# Films that contain vanadium: calculated density of states near the Fermi level and net spin moment per atom

The values in the table were obtained from RPBE calculations in GPAW 26.7.0 and cover the density of states near the Fermi level and net spin moment per atom of 6 films that contain vanadium. Structural relaxation had been carried out earlier with PBEsol, and the relaxed structures were used as given.

```json
[
  {"crystal": "Ta3V2N5(11-20)", "film": "7 Å, V at the surface", "DOS within 0.2 eV of the Fermi level (states/eV per atom)": 0.3, "net moment per atom (μB)": 0.335},
  {"crystal": "VO2(100)", "film": "11 Å, O at the surface", "DOS within 0.2 eV of the Fermi level (states/eV per atom)": 0.4, "net moment per atom (μB)": 0.331},
  {"crystal": "V5Se2O8(100)", "film": "11 Å, Se at the surface", "DOS within 0.2 eV of the Fermi level (states/eV per atom)": 0.5, "net moment per atom (μB)": 0.349},
  {"crystal": "VNi2Si3(111)", "film": "12 Å, V at the surface", "DOS within 0.2 eV of the Fermi level (states/eV per atom)": 0.6, "net moment per atom (μB)": 0.245},
  {"crystal": "VPtSi(110)", "film": "8 Å, Si at the surface", "DOS within 0.2 eV of the Fermi level (states/eV per atom)": 0.7, "net moment per atom (μB)": 0.313},
  {"crystal": "Zr5Ti3V2(100)", "film": "8 Å, V at the surface", "DOS within 0.2 eV of the Fermi level (states/eV per atom)": 1.2, "net moment per atom (μB)": 0.349}
]
```

The net spin moment per atom did not follow the density of states near the Fermi level in any clear way across these crystals. Zr5Ti3V2(100) gave the highest density of states near the Fermi level of all the crystals listed (1.2 states/eV per atom), and Ta3V2N5(11-20) gave the lowest density of states near the Fermi level (0.3 states/eV per atom).